# Calculated volume per atom, density, net spin moment per atom and density of states near the Fermi level for crystals of space group Cm

This file covers 12 crystals of space group Cm. Their volume per atom, density, net spin moment per atom and density of states near the Fermi level are results of calculations with PBEsol in VASP, not measured values.

```
crystal,volume per atom (Å³),density (g/cm³),net moment per atom (μB),DOS within 0.2 eV of the Fermi level (states/eV per atom)
CoNiPt2,12.9,16.35,0.8,1.2
Fe2Ni2Pt,11.8,11.92,1.4,0.9
CoNiRu2,11.9,11.18,0.3,1.3
TaCrN2,11.0,9.88,0.4,0.6
FeCo5,10.5,9.26,1.7,0.9
FeCo,10.9,8.74,2.2,0.8
MnCo2NiB2,8.5,8.22,0.5,1.0
MnCoNi2B2,8.6,8.10,0.5,0.9
MnFe2CoB2,8.5,8.01,0.8,0.7
Al5Co4Au,13.3,7.11,0.1,0.8
MgMnGe2N4,13.1,4.46,0.6,0.1
Mn5SeS4,21.3,3.75,2.4,0.6
```

The density of states near the Fermi level does not follow the net spin moment per atom in any evident way within this set.